**Results on mean nearest-neighbour distance and band gap for crystals that contain selenium**

Calculations with BLYP+D3 in SIESTA have now been completed for 9 crystals that contain selenium, and the table presents the resulting mean nearest-neighbour distance and band gap. The column for mean atomic mass requires no calculation, since it is determined by the formula.

```
crystal     structure  mean atomic mass (u)  mean nearest-neighbour distance (Å)  band gap (eV)
Mg2Zn2SeS3       P3m1                  44.3                                 2.41            2.2
MgSe         wurtzite                  51.6                                 2.57            2.9
Zn3CdSeS3          Cm                  60.5                                 2.40            1.5
MgZnSe2        Pca2_1                  61.9                                 2.50            2.1
AlInCu2Se4        I-4                  73.1                                 2.45            0.4
Cu2ZnSnSe4        I-4                  78.4                                 2.45            0.0
ZnCdTeSe         Pmm2                  96.1                                 2.60            0.5
Mg2PbTe2Se       Imm2                  98.3                                 2.76            1.6
ZnPbTeSe         Pmm2                 119.8                                 2.75            0.0
```

At the upper end of the range, Mg2PbTe2Se reaches a mean nearest-neighbour distance of 2.76 Å. At the lower end stands Zn3CdSeS3, with 2.40 Å. In general, the higher the mean atomic mass, the larger the mean nearest-neighbour distance, with some exceptions. One departure from the trend concerns AlInCu2Se4 and MgSe. With a mean atomic mass of 73.1 u, AlInCu2Se4 lies above MgSe at 51.6 u, but its mean nearest-neighbour distance, 2.45 Å, is smaller than that of MgSe, 2.57 Å.